Below are PBE values of band gap and surface energy for 7 films with (010) faces that contain antimony, obtained with Quantum ESPRESSO.

```
crystal           crystal structure    film  band gap (eV)  surface energy (J/m²)
Ga4InSb2As3(010)               Imm2   6.4 Å          0.000                  0.503
Bi3Sb(010)                       Cm   6.8 Å          0.000                  0.371
Ge2Sb2Te5(010)                   Cm   6.1 Å          0.734                  0.080
Sn5Sb(010)                       Cm  12.1 Å          0.000                  0.285
Ba3Cd2Sb4(010)                 C2/m   7.4 Å          0.000                  0.526
Ga3SbAsP(010)                    Cm   8.2 Å          1.021                  0.514
Sb2Te2S(010)                   C2/m   6.2 Å          0.254                  0.299
```

Extremes of surface energy: Ba3Cd2Sb4(010) at 0.526 J/m² and Ge2Sb2Te5(010) at 0.080 J/m². Sorting by surface energy reveals no consistent pattern in the band gap.